The following table holds calculated values. It gives the formation energy and mean nearest-neighbour distance for 9 crystals that contain arsenic. The calculations used PBEsol in Quantum ESPRESSO.

```
crystal	structure	formation energy (eV/atom)	mean nearest-neighbour distance (Å)
Y3AsSe3	R3m	-1.06	2.882
In2SbAs	R3m	-0.11	2.684
In4As3P	P-4m2	-0.19	2.607
In5AsP4	R3m	-0.20	2.551
Al2GaAsP2	Imm2	-0.47	2.384
AlBBiAs	R3m	0.20	2.247
In2B2AsP3	R3m	0.17	2.185
Ga3In2As2N3	C2	-0.18	2.102
LiAsH6	R-3	0.24	1.672
```

As a rule, a larger mean nearest-neighbour distance goes with a lower formation energy in this table. In2SbAs and Al2GaAsP2 form an exception. In2SbAs has the larger mean nearest-neighbour distance of the two, with 2.684 Å against 2.384 Å. Its formation energy, however, is higher, with -0.11 eV/atom against -0.47 eV/atom. LiAsH6 has the highest formation energy in the table, at 0.24 eV/atom. Y3AsSe3 has the lowest, at -1.06 eV/atom.